Calculated outward shift of the neighbours and defect formation energy of point defects in crystals that contain boron

Values of outward shift of the neighbours and defect formation energy are given for 15 point defects in crystals that contain boron. They were obtained from PBEsol calculations run in VASP.

```
crystal      crystal structure                                                              defect  mean outward shift of neighbours (Å)  defect formation energy (eV)
BaB6                      R-3m  B vacancy, +3% biaxial strain in the (111) plane, cell of 27 atoms                                  0.11                           4.0
Li4Pd3Pt3B2               P2_1                   Li-on-Pt antisite (site 1 of 3), cell of 24 atoms                                  0.22                           0.3
B2Te5                     I4/m                                         B vacancy, cell of 27 atoms                                  0.11                           1.2
B2O3                    P3_121                           O vacancy (site 2 of 2), cell of 44 atoms                                 -0.29                           1.8
Mg2MnB6                   C2/m                                        Mg vacancy, cell of 26 atoms                                  0.00                           2.2
YNbB4                     Pmmm                                        Nb vacancy, cell of 23 atoms                                  0.04                           5.4
BP                 zinc blende                                         P vacancy, cell of 31 atoms                                  0.12                           5.1
GaBP2                      R3m                                        Ga vacancy, cell of 27 atoms                                 -0.33                           1.9
ReB2                  P6_3/mmc                                        Re vacancy, cell of 23 atoms                                 -0.02                           6.1
B5P4N                       Cm                           P vacancy (site 1 of 4), cell of 29 atoms                                  0.18                           4.5
BSb                          –                                  B vacancy, sheet, cell of 31 atoms                                 -0.15                           0.8
NaMgBO3                   C2/c                                        Na vacancy, cell of 35 atoms                                  0.06                           3.5
Al3GaB2N6                   Cm                    Ga-on-B antisite (site 1 of 2), cell of 36 atoms                                  0.26                           0.8
HfB2                    P6/mmm                                        Hf vacancy, cell of 23 atoms                                 -0.01                           5.9
B2PN                       R3m                                   B-on-N antisite, cell of 28 atoms                                  0.06                           2.2
```

No clear relation between defect formation energy and outward shift of the neighbours appears in this table.

Defects: neutral. Reference for exchanged atoms: the pure elements.